Crystals of space group R-3m: formation energy and density of states near the Fermi level

Below are 10 crystals of space group R-3m with their formation energy and density of states near the Fermi level. The values come from calculations with LDA, run in SIESTA. Mean atomic mass is fixed by the formula. It is not an output of the calculations.

```
crystal,formation energy (eV/atom),DOS within 0.2 eV of the Fermi level (states/eV per atom),mean atomic mass (u)
NiPt2RuSi2,-0.0673,0.900,101.0
NiW,0.2453,1.050,121.3
AlAu,-0.3383,0.337,112.0
ZrTa,0.2650,1.337,136.1
InPbTe,-0.0335,0.191,149.9
GaPbTe,0.0088,0.513,134.8
SnPb,0.0242,0.499,163.0
AlNiCu6,-0.0644,0.403,58.4
Al4AgPtRu2,-0.6050,0.566,76.6
AlPbTe,-0.0123,0.519,120.6
```

The formation energy ranges from -0.6050 eV/atom for Al4AgPtRu2 to 0.2650 eV/atom for ZrTa. The mean atomic mass and the formation energy tend to rise together. A higher mean atomic mass mostly goes with a higher formation energy. One exception is InPbTe. It has a higher mean atomic mass than NiW (149.9 u against 121.3 u), but a lower formation energy (-0.0335 eV/atom against 0.2453 eV/atom). The trend likewise fails for AlAu and AlNiCu6. With 112.0 u, AlAu has a higher mean atomic mass than AlNiCu6 at 58.4 u. But AlAu has a lower formation energy: -0.3383 eV/atom against -0.0644 eV/atom.